Calculations with PBEsol in VASP 6.6.1 yield the minimum direct gap and ionisation energy for 9 films with (010) faces that contain germanium. These values make up the table.

```
crystal,crystal structure,film,minimum direct gap (eV),ionisation energy (eV)
Si2Ge3C(010),Cm,7.2 Å,0.36,4.82
SiGeN2O(010),Cm,6.0 Å,1.90,6.60
MgGeN2(010),Pna2_1,13.3 Å,2.22,5.51
Ge2N2O(010),Cc,8.1 Å,1.83,6.58
Si2GeSnC2(010),Cm,3.4 Å,1.48,5.05
GeSnSb2Te3Se2(010),Cm,5.9 Å,0.81,4.47
SiGe5(010),Imm2,"6.0 Å, H-capped",1.43,4.67
GeSe2(010),Fdd2,21.6 Å,1.39,5.86
SiGe(010),Cm,"5.9 Å, H-capped",1.33,4.69
```

Among these crystals, MgGeN2(010) reaches the largest minimum direct gap. The crystal with the smallest minimum direct gap is Si2Ge3C(010). The ionisation energy broadly follows the minimum direct gap. MgGeN2(010) and Ge2N2O(010) form an exception. The minimum direct gap of MgGeN2(010) (2.22 eV) is larger than that of Ge2N2O(010) (1.83 eV). Even so, the ionisation energy of MgGeN2(010) (5.51 eV) is lower than that of Ge2N2O(010) (6.58 eV). A further exception appears when Si2GeSnC2(010) is compared with GeSe2(010). Here Si2GeSnC2(010) shows the larger minimum direct gap (1.48 eV against 1.39 eV). Yet its ionisation energy of 5.05 eV is lower than the 5.86 eV found for GeSe2(010). A mean minimum direct gap of 1.98 eV holds for the 3 crystals that contain nitrogen. The rest have a mean of 1.13 eV.